### Computed values: longitudinal speed of sound, Poisson's ratio and formation energy of crystals of space group F-43m that contain germanium

Each row is one of 12 crystals of space group F-43m that contain germanium. The longitudinal speed of sound, Poisson's ratio and formation energy come from calculations with MACE-MPA-0. The program was MACE. Calculations like these do not tell us whether every crystal here can be made. Some exist only on paper.

| crystal | longitudinal speed of sound (km/s) | Poisson's ratio | formation energy (eV/atom) |
|---|---|---|---|
| BaSrHfGeO6 | 6.33 | 0.2432 | −2.941 |
| BaSrZrGeO6 | 6.77 | 0.2482 | −2.876 |
| HfGeO4 | 5.82 | 0.4136 | −2.614 |
| SiGeO4 | 8.81 | 0.3514 | −2.326 |
| SiGe6O8 | 4.37 | 0.3097 | −1.644 |
| Hf5GeN8 | 5.75 | 0.2994 | −1.405 |
| MnCoRhGe | 5.48 | 0.3804 | −0.323 |
| BeCoNiGe | 6.02 | 0.3514 | −0.290 |
| MnCoIrGe | 4.88 | 0.3998 | −0.235 |
| ZnCoRuGe | 5.40 | 0.3443 | −0.146 |
| Mn2FeGe | 5.26 | 0.2816 | −0.096 |
| Si7Ge8Sn | 5.37 | 0.2754 | 0.051 |

The formation energy ranges from −2.941 eV/atom for BaSrHfGeO6 to 0.051 eV/atom for Si7Ge8Sn. Here longitudinal speed of sound and formation energy mostly move in opposite directions. A higher longitudinal speed of sound usually comes with a lower formation energy. ZnCoRuGe is an exception. Its longitudinal speed of sound is higher than that of SiGe6O8 (5.40 km/s against 4.37 km/s). Yet its formation energy is higher: −0.146 eV/atom against −1.644 eV/atom. Take the averages. The 5 crystals that contain oxygen come to −2.480 eV/atom in formation energy, and the rest to −0.349 eV/atom.